### Maximum shift of a host atom and defect formation energy for a set of nitrogen vacancies

Please find below the maximum shift of a host atom and defect formation energy of 11 nitrogen vacancies, which I calculated with PET-MAD-S 1.6 in UPET.

| crystal | crystal structure | defect | max. shift of a host atom (Å) | defect formation energy (eV) |
|---|---|---|---|---|
| TaWN2 | P3m1 | N vacancy (next to 3 Ta and 1 W), +0.8% biaxial strain in the (0001) plane, cell of 31 atoms | 0.706 | 2.18 |
| Ga2AsN | P-4m2 | N vacancy, cell of 31 atoms | 0.436 | 1.44 |
| Sc4InN5 | R-3m | N vacancy (site 1 of 3), cell of 29 atoms | 0.103 | 4.43 |
| ZrTiN2 | P4/mmm | N vacancy (next to 4 Ti and 2 Zr), cell of 31 atoms | 0.082 | 2.76 |
| Hf3NbN4 | Pm-3m | N vacancy (next to 4 Hf and 2 Nb), cell of 31 atoms | 0.077 | 2.29 |
| Ti4NbN5 | C2/m | N vacancy (next to 2 Nb and 4 Ti), cell of 29 atoms | 0.056 | 1.94 |
| HfTi2CN2 | Cm | N vacancy (next to 3 Hf and 3 Ti), −1.5% biaxial strain in the (11-20) plane, cell of 23 atoms | 0.053 | 3.35 |
| TaW2CN2 | P3m1 | N vacancy (next to 3 Ta and 3 W), cell of 23 atoms | 0.053 | 2.06 |
| W2MoN3 | R32 | N vacancy, cell of 23 atoms | 0.052 | 0.85 |
| Hf4CN3 | Cmmm | N vacancy (site 2 of 2), cell of 31 atoms | 0.037 | 3.54 |
| Ta2N | P-31m | N vacancy (site 1 of 2), cell of 26 atoms | 0.022 | 3.23 |

Across these crystals, the maximum shift of a host atom and the defect formation energy vary without any clear relation to each other. The mean defect formation energy is 1.70 eV for the 3 crystals that contain tungsten, against 2.87 eV for the rest. The defect formation energy ranges from 0.85 eV for the N vacancy in W2MoN3 to 4.43 eV for the N vacancy in Sc4InN5. I have treated the defects as neutral, and the energies are stated relative to the pure elements, with which atoms are exchanged.